### Crystals of three elements compared by minimum direct gap and density

The table lists minimum direct gap and density for 9 crystals of three elements. All values were calculated with PBE in Quantum ESPRESSO.

| crystal | minimum direct gap (eV) | density (g/cm³) |
|---|---|---|
| Hf3Ge3N8 (R3) | 1.25 | 7.486 |
| HfGe5N8 (F-43m) | 1.42 | 7.107 |
| ZnGeO3 (R3c) | 1.39 | 6.224 |
| InHO (Fddd) | 2.31 | 5.949 |
| SnSiO4 (I4_1/a) | 1.82 | 5.750 |
| SrCd3F8 (Pm-3m) | 3.41 | 5.510 |
| TiSnO4 (I4_1md) | 1.69 | 5.479 |
| HfS2O6 (Pa-3) | 4.10 | 3.750 |
| AlB3N4 (P3m1) | 4.98 | 3.370 |

Crystals with a larger minimum direct gap tend to have a lower density. Compare InHO with TiSnO4. The minimum direct gap is 2.31 eV for InHO and 1.69 eV for TiSnO4. The density is 5.949 g/cm³ and 5.479 g/cm³. So InHO has the larger minimum direct gap and yet the higher density. Hf3Ge3N8 has the highest density in the table, 7.486 g/cm³. AlB3N4 has the lowest density, 3.370 g/cm³. The crystals that contain germanium, 3 of them, have a mean density of 6.939 g/cm³. For those that do not, it is 4.968 g/cm³.